This table gathers mean nearest-neighbour distance, work function and density of states near the Fermi level for 10 films with (0001) faces. All of them came from PBE calculations run in Quantum ESPRESSO.

```json
[
  {"crystal": "NbC(0001)", "crystal structure": "P6_3/mmc", "film": "8.9 Å", "mean nearest-neighbour distance (Å)": 2.102, "work function (eV)": 3.551, "DOS within 0.2 eV of the Fermi level (states/eV per atom)": 0.41},
  {"crystal": "In(0001)", "crystal structure": "P6_3/mmc", "film": "19.4 Å", "mean nearest-neighbour distance (Å)": 3.343, "work function (eV)": 3.831, "DOS within 0.2 eV of the Fermi level (states/eV per atom)": 0.53},
  {"crystal": "Pb(0001)", "crystal structure": "hcp", "film": "8.8 Å", "mean nearest-neighbour distance (Å)": 3.539, "work function (eV)": 4.041, "DOS within 0.2 eV of the Fermi level (states/eV per atom)": 0.95},
  {"crystal": "Zr(0001)", "crystal structure": "hcp", "film": "7.8 Å", "mean nearest-neighbour distance (Å)": 3.113, "work function (eV)": 4.209, "DOS within 0.2 eV of the Fermi level (states/eV per atom)": 1.77},
  {"crystal": "Zn(0001)", "crystal structure": "–", "film": "7 Å, Zn at the surface", "mean nearest-neighbour distance (Å)": 2.633, "work function (eV)": 4.223, "DOS within 0.2 eV of the Fermi level (states/eV per atom)": 0.21},
  {"crystal": "Ag(0001)", "crystal structure": "P6_3/mmc", "film": "16.9 Å", "mean nearest-neighbour distance (Å)": 2.920, "work function (eV)": 4.399, "DOS within 0.2 eV of the Fermi level (states/eV per atom)": 0.29},
  {"crystal": "Cu(0001)", "crystal structure": "hcp", "film": "12.6 Å", "mean nearest-neighbour distance (Å)": 2.560, "work function (eV)": 4.827, "DOS within 0.2 eV of the Fermi level (states/eV per atom)": 0.35},
  {"crystal": "Co(0001)", "crystal structure": "hcp", "film": "8.0 Å", "mean nearest-neighbour distance (Å)": 2.423, "work function (eV)": 4.955, "DOS within 0.2 eV of the Fermi level (states/eV per atom)": 0.75},
  {"crystal": "Au(0001)", "crystal structure": "hcp", "film": "21.9 Å", "mean nearest-neighbour distance (Å)": 2.921, "work function (eV)": 5.203, "DOS within 0.2 eV of the Fermi level (states/eV per atom)": 0.32},
  {"crystal": "Pd(0001)", "crystal structure": "P6_3/mmc", "film": "6.8 Å", "mean nearest-neighbour distance (Å)": 2.788, "work function (eV)": 5.212, "DOS within 0.2 eV of the Fermi level (states/eV per atom)": 2.49}
]
```

The work functions did not follow the mean nearest-neighbour distances in any evident way.